# Work function and density of states near the Fermi level for a set of films with (001) faces

The table below lists the work function and density of states near the Fermi level of 9 films with (001) faces. I calculated all values with PBE in VASP 6.6.1. For the structures themselves I relied on a prior relaxation with PBEsol.

| crystal | crystal structure | film | work function (eV) | DOS within 0.2 eV of the Fermi level (states/eV per atom) |
|---|---|---|---|---|
| YB12(001) | Fm-3m | 11.2 Å | 5.30 | 0.169 |
| NiSi(001) | P2_13 | 4.5 Å | 4.72 | 0.407 |
| MnSi(001) | P2_13 | 8.9 Å | 4.25 | 0.538 |
| CoNiSi2(001) | P2_1 | 4.4 Å | 4.71 | 0.545 |
| CuSe2(001) | Pa-3 | 12.1 Å | 4.94 | 0.567 |
| RhGe(001) | P2_13 | 7.3 Å | 4.51 | 0.599 |
| NbH(001) | I4/mmm | 7.9 Å | 3.66 | 0.793 |
| Fe(001) | bcc | 10.1 Å | 3.93 | 1.176 |
| PtRu2(001) | Immm | 12.2 Å | 4.30 | 1.376 |

The largest work function in the table belongs to YB12(001) (5.30 eV), the smallest to NbH(001) (3.66 eV). I see a tendency for density of states near the Fermi level and work function to move in opposite directions, with some exceptions. There are exceptions, such as CuSe2(001) and MnSi(001): CuSe2(001) has the higher density of states near the Fermi level (0.567 states/eV per atom against 0.538 states/eV per atom), yet its work function is larger (4.94 eV against 4.25 eV). PtRu2(001) and NbH(001) do not follow the tendency either: PtRu2(001) has the higher density of states near the Fermi level (1.376 states/eV per atom against 0.793 states/eV per atom), yet its work function is larger (4.30 eV against 3.66 eV).